Below are the density of states near the Fermi level, Fermi velocity and formation energy of 19 crystals that contain platinum. They were calculated with GPAW, using PBEsol. The mean atomic mass required no calculation. It was determined from the formula of each crystal.

```
crystal            mean atomic mass (u)  DOS within 0.2 eV of the Fermi level (states/eV per atom)  mean Fermi velocity (×10⁵ m/s)  formation energy (eV/atom)
Li2Pt (P6/mmm)                       70                                                      0.236                           8.076                      -0.466
LiInPtSn (F-43m)                    109                                                      0.268                           8.448                      -0.465
Cu2AgPt (P4mm)                      108                                                      0.348                           8.032                      -0.011
LaZnPt2 (P4/mmm)                    149                                                      0.419                           6.192                      -0.658
Ga2NiPt (P4/mmm)                     98                                                      0.454                           6.505                      -0.461
LuPtSn2 (P4/mmm)                    152                                                      0.464                           6.966                      -0.607
PtGe (I-4m2)                        134                                                      0.502                           7.381                      -0.092
Al2CdPt (P-3m1)                      90                                                      0.516                           7.389                      -0.399
PdPtBiSb (P3m1)                     158                                                      0.528                           7.239                      -0.364
Ni2PtSn (Heusler)                   108                                                      0.583                           5.739                      -0.252
PtW3 (Cu3Au type)                   187                                                      0.742                           6.305                      -0.019
PtRuW2 (Pmm2)                       166                                                      0.764                           4.259                      -0.119
Ta2PtW (P4/mmm)                     185                                                      0.774                           3.989                      -0.270
NiPtMo2 (Pmmm)                      111                                                      0.828                           3.506                      -0.164
HfTaZnPt (P4mm)                     155                                                      0.890                           3.750                      -0.327
V3Pt (Cu3Au type)                    87                                                      1.539                           2.776                      -0.237
Ni2PdPt (Pmm2)                      105                                                      1.713                           2.066                       0.001
VPt (CsCl type)                     123                                                      1.782                           3.033                      -0.191
PdPt3 (Pmmm)                        173                                                      1.813                           3.044                      -0.020
```

The calculated Fermi velocity was highest for LiInPtSn (8.448 ×10⁵ m/s) and lowest for Ni2PdPt (2.066 ×10⁵ m/s). A higher Fermi velocity generally went together with a lower density of states near the Fermi level.

Against this tendency, the density of states near the Fermi level of Al2CdPt (0.516 states/eV per atom) was higher than that of LaZnPt2 (0.419 states/eV per atom), even though its Fermi velocity was higher (7.389 ×10⁵ m/s against 6.192 ×10⁵ m/s). Of the entries, 3 contain tin. Their mean Fermi velocity was 7.051 ×10⁵ m/s, compared with 5.221 ×10⁵ m/s for the others.